The table lists the density and mean nearest-neighbour distance of 11 crystals of the Cu3Au type, calculated with TM in VASP 6.6.1. Unlike the other columns, the mean atomic mass is not calculated but taken from the formula.

```
crystal  density (g/cm³)  mean atomic mass (u)  mean nearest-neighbour distance (Å)
AlPd3               10.0                  86.6                                2.728
Ni3Pt               13.2                  92.8                                2.549
FePd3               11.0                  93.8                                2.715
Pd3Ru               12.1                 105.1                                2.730
Pd3Sn               11.5                 109.5                                2.816
TaRu3               13.9                 121.0                                2.738
TaRh3               14.1                 122.4                                2.732
HfPd3               13.3                 124.4                                2.802
HfIr3               20.8                 188.8                                2.775
TaIr3               21.4                 189.4                                2.750
TaPt3               20.6                 191.5                                2.797
```

Most crystals with a larger mean nearest-neighbour distance also show a higher mean atomic mass. Compared with TaIr3, Pd3Sn goes against the tendency. Its mean nearest-neighbour distance is larger (2.816 Å against 2.750 Å), but its mean atomic mass is lower (109.5 u against 189.4 u).